Listed here are 6 crystals that contain titanium with their density and volume per atom. The values were calculated with PBE+D3(BJ), using VASP 6.6.1. The mean atomic mass requires no calculation beyond the formula itself.

| crystal | structure | density (g/cm³) | mean atomic mass (u) | volume per atom (Å³) |
|---|---|---|---|---|
| TiO2 | P4_2/mnm | 4.22 | 26.62 | 10.5 |
| TiNi | CsCl type | 6.76 | 53.28 | 13.1 |
| BaTiO3 | R3m | 5.91 | 46.64 | 13.1 |
| TiSi2 | Fddd | 4.25 | 34.68 | 13.6 |
| TiPt3 | Cu3Au type | 17.69 | 158.28 | 14.9 |
| TiPd | CsCl type | 8.36 | 77.14 | 15.3 |

Ordered by density, the crystals fall in exactly the same sequence as when ordered by mean atomic mass.